**Density of states near the Fermi level, maximum shift of a host atom and defect formation energy of point defects in crystals that contain molybdenum**

We ran PBE calculations in Quantum ESPRESSO for 11 point defects in crystals that contain molybdenum. The table gives the resulting density of states near the Fermi level, maximum shift of a host atom and defect formation energy for each of them.

\begin{tabular}{lrrrrr}
\hline
crystal & crystal structure & defect & DOS within 0.4 eV of the Fermi level (states/eV per atom) & max. shift of a host atom (Å) & defect formation energy (eV) \\
\hline
NbMoCN & P3m1 & N-on-C antisite, cell of 36 atoms & 0.4 & 0.01 & -0.65 \\
Mo2N & P6\_3/mmc & C interstitial, cell of 25 atoms & 0.5 & 0.06 & -0.55 \\
TaMoN2 & Pmm2 & Mo vacancy, cell of 31 atoms & 0.3 & 0.08 & -0.47 \\
RuMo & WC type & Ru-on-Mo antisite, cell of 36 atoms & 0.9 & 0.02 & -0.31 \\
KAgMo2C2 & P-6m2 & C vacancy, cell of 23 atoms & 0.7 & 0.08 & 0.86 \\
NbMoN2 & P6\_3/mmc & H interstitial, cell of 33 atoms & 0.3 & 0.10 & 1.62 \\
MoGe2 & I4/mmm & Ge vacancy, cell of 26 atoms & 0.4 & 0.32 & 1.80 \\
ZrMo2 & cubic Laves & Mo-on-Zr antisite, cell of 24 atoms & 0.7 & 0.02 & 1.82 \\
VMoN2 & P-3m1 & V vacancy, cell of 35 atoms & 0.4 & 0.13 & 2.70 \\
MoP & Amm2 & P interstitial, +2\% biaxial strain in the (10-10) plane, cell of 33 atoms & 0.5 & 0.35 & 4.33 \\
WMoSi3Ge & P4mm & Ge-on-Mo antisite, cell of 24 atoms & 0.3 & 0.10 & 5.12 \\
\hline
\end{tabular}

On the whole, a larger maximum shift of a host atom tends to come with a higher defect formation energy. An exception: the Mo vacancy in TaMoN2 has a maximum shift of a host atom of 0.08 Å and the Mo-on-Zr antisite in ZrMo2 one of 0.02 Å, so the maximum shift of a host atom of the Mo vacancy in TaMoN2 is larger. Even so, the defect formation energy of the Mo vacancy in TaMoN2 (-0.47 eV) is lower than that of the Mo-on-Zr antisite in ZrMo2 (1.82 eV). The Ge vacancy in MoGe2 and the Ge-on-Mo antisite in WMoSi3Ge form a further exception: the Ge vacancy in MoGe2 has the larger maximum shift of a host atom of the two (0.32 Å against 0.10 Å), but its defect formation energy is lower than that of the Ge-on-Mo antisite in WMoSi3Ge (1.80 eV against 5.12 eV).